Density of states near the Fermi level, maximum atomic spin moment and work function computed for films with (001) faces

The table lists the density of states near the Fermi level, maximum atomic spin moment and work function of 10 films with (001) faces, calculated with LDA in CP2K. All structures had been relaxed beforehand with PBEsol.

```
crystal,crystal structure,film,DOS within 0.2 eV of the Fermi level (states/eV per atom),max. spin moment of an atom (μB),work function (eV)
Ni(001),fcc,6.9 Å,1.791,0.72,5.08
Fe(001),bcc,4.3 Å,1.172,3.08,3.40
MnFe2Ni3(001),P2/m,6.1 Å,1.053,3.20,4.92
Co3Se4(001),C2/m,10.6 Å,0.929,0.00,5.03
CrMoSi2(001),P2_1,4.7 Å,0.876,0.05,4.52
MgFe2O3(001),I4/mmm,6.4 Å,0.823,3.69,3.17
MnGe(001),P2_13,7.0 Å,0.731,3.34,4.19
MnSi(001),P2_13,9.0 Å,0.558,3.04,4.27
Mn2ZnS3(001),Immm,21.4 Å,0.484,4.52,3.91
MnS2(001),Fd-3m,9.3 Å,0.411,3.01,5.43
```

- Of all entries, Mn2ZnS3(001) has the largest maximum atomic spin moment (4.52 μB) and Co3Se4(001) the smallest maximum atomic spin moment (0.00 μB).
- Crystals with a larger maximum atomic spin moment mostly have a smaller work function.
- MnFe2Ni3(001) and MnSi(001) run counter to this tendency. The maximum atomic spin moment of MnFe2Ni3(001) (3.20 μB) exceeds that of MnSi(001) (3.04 μB), whereas the work function of MnFe2Ni3(001) (4.92 eV) is larger than that of MnSi(001) (4.27 eV).